Computed Debye temperature, formation energy and longitudinal speed of sound of crystals that contain carbon

For 6 crystals that contain carbon, Debye temperature, formation energy and longitudinal speed of sound were calculated with PBE in VASP and are tabulated below.

```
crystal     structure  elastic Debye temperature (K)  formation energy (eV/atom)  longitudinal speed of sound (km/s)
ZrC       zinc blende                         351.63                       -0.31                                6.13
GePb4C3         P-43m                         225.06                        1.27                                3.46
Nb2MoCN2        P-6m2                         722.30                       -0.66                                8.31
Zn5TeC2         P-62m                         299.14                        0.34                                4.41
TiNbAlC         P-6m2                         635.89                       -0.69                                7.73
Ta2VC3          P-3m1                         626.56                       -0.57                                7.03
```

- Extremes of formation energy: GePb4C3 at 1.27 eV/atom and TiNbAlC at -0.69 eV/atom.
- A higher formation energy tends to go with a lower Debye temperature.
- The trend does not hold for Nb2MoCN2 and TiNbAlC: with a higher formation energy (-0.66 eV/atom against -0.69 eV/atom), Nb2MoCN2 has a higher Debye temperature (722.30 K against 635.89 K).